### Volume per atom and density in a set of crystals that contain zirconium

Here we look at 7 crystals that contain zirconium. Their volume per atom and density were calculated with MACE-MPA-0, using MACE, and are given in the table. The mean atomic mass in the table is not a calculated result, since it follows directly from the formula.

| crystal | volume per atom (Å³) | mean atomic mass (u) | density (g/cm³) |
|---|---|---|---|
| ZrSiGe2O8 (P-1) | 10.070 | 32.7 | 5.39 |
| ZrHfSi2O8 (C222) | 11.643 | 37.8 | 5.39 |
| ZrHf2TiO8 (Imm2) | 12.366 | 52.0 | 6.98 |
| Zr2HfNbO8 (Cmm2) | 12.926 | 48.5 | 6.23 |
| ZrRuPb2O6 (I4mm) | 13.848 | 70.3 | 8.43 |
| Zr2HfTiSe8 (Pmm2) | 22.719 | 86.7 | 6.34 |
| Zr2Te3 (R-3) | 28.707 | 113.0 | 6.54 |

If we only looked at the density, Zr2HfNbO8 and Zr2HfTiSe8 would seem alike (6.23 g/cm³ and 6.34 g/cm³), but the mean atomic mass separates them clearly (48.5 u against 86.7 u). In general, the density and the mean atomic mass go up together, although not in every case. One case that goes against this is ZrHf2TiO8 compared with Zr2HfTiSe8. With a density of 6.98 g/cm³ against 6.34 g/cm³, ZrHf2TiO8 has the higher density, but its mean atomic mass of 52.0 u is lower than the 86.7 u of Zr2HfTiSe8. The lower density of Zr2HfTiSe8 comes from the extra space its atoms need. Its volume per atom is 22.719 Å³, while that of ZrHf2TiO8 is 12.366 Å³. This outweighs the heavier atoms of Zr2HfTiSe8.